Here we look at 10 crystals of space group Pmm2. Their density, formation energy and mean nearest-neighbour distance, given in the table, come from calculations with PBEsol carried out in SIESTA. The mean atomic mass is fixed by the formula, so it is not among the calculated results.

```
crystal	density (g/cm³)	formation energy (eV/atom)	mean nearest-neighbour distance (Å)	mean atomic mass (u)
GaIn7N8	6.70	-0.1925	2.1177	62
GaTlAsP	6.25	-0.0480	2.4819	95
Ni6Ag2BiSb	9.90	0.3576	2.4386	90
SrZr2PbO6	6.67	-3.1237	2.1502	57
Ag12Sn3Sb	10.05	-0.0276	2.9096	111
Ge2SnAs	6.54	0.1426	2.7832	85
Al7GaN8	3.61	-1.5097	1.9004	23
TaW3Si3Ge	12.27	0.0343	2.6144	111
AlGaInAs3	4.83	-0.3217	2.5100	73
Ni2Cu3AgSn2	9.57	0.0322	2.6263	82
```

- Of all the crystals in the table, Ni6Ag2BiSb has the highest formation energy, 0.3576 eV/atom, and SrZr2PbO6 the lowest, -3.1237 eV/atom.
- There is a general tendency for the formation energy to be higher in crystals whose mean atomic mass is higher, even if not every pair follows it.
- One exception is Ag12Sn3Sb compared with Ge2SnAs. Its mean atomic mass of 111 u exceeds the 85 u of Ge2SnAs, while its formation energy of -0.0276 eV/atom is lower than the 0.1426 eV/atom of Ge2SnAs.
- We find another departure from the pattern in GaTlAsP and Ni2Cu3AgSn2. With 95 u, the mean atomic mass of GaTlAsP is higher than the 82 u of Ni2Cu3AgSn2, and yet the formation energy of GaTlAsP, -0.0480 eV/atom, is lower than that of Ni2Cu3AgSn2, 0.0322 eV/atom.